### Computed values of surface energy and density of states near the Fermi level across films that contain nickel

This section reports calculated surface energy and density of states near the Fermi level for 14 films that contain nickel. All values were obtained with PBEsol as implemented in VASP.

| crystal | crystal structure | film | surface energy (J/m²) | DOS within 0.2 eV of the Fermi level (states/eV per atom) |
|---|---|---|---|---|
| Ti2Ni(111) | antifluorite | 13.3 Å | 1.57 | 1.707 |
| FeNiF4(010) | Cmmm | 6.7 Å | 0.40 | 0.921 |
| CoNiRu(010) | Imm2 | 3.5 Å | 3.09 | 2.433 |
| Al3Ni2Ru(100) | Cmmm | 4.0 Å | 2.21 | 0.737 |
| NiPdSi(010) | Amm2 | 5.6 Å | 1.76 | 0.405 |
| Al6Ni(11-20) | R-3m | 5.6 Å | 1.26 | 0.408 |
| AlGaNi2(110) | Heusler | 8.1 Å | 1.57 | 0.491 |
| NiPtSi(110) | half-Heusler | 3.9 Å | 1.82 | 0.550 |
| Ni6SiSe2(100) | I4mm | 7.1 Å | 1.45 | 0.875 |
| Zr2NiPt(010) | Amm2 | 6.7 Å | 1.99 | 0.921 |
| KNi2Se2(100) | I4/mmm | 7.7 Å | 0.43 | 1.037 |
| CoNiGe2(010) | Pmn2_1 | 15.9 Å | 2.45 | 0.659 |
| CoNiSe4(110) | P2/m | 5.8 Å | 0.45 | 0.792 |
| Ni3Mo2P(10-10) | P6_3/mmc | 8.1 Å | 2.86 | 1.066 |

In this table, the density of states near the Fermi level shows no clear dependence on the surface energy. The highest surface energy in the table belongs to CoNiRu(010) (3.09 J/m²), the lowest to FeNiF4(010) (0.40 J/m²). The mean surface energy is 0.78 J/m² for the 3 crystals that contain selenium and 1.91 J/m² for all other crystals in the table.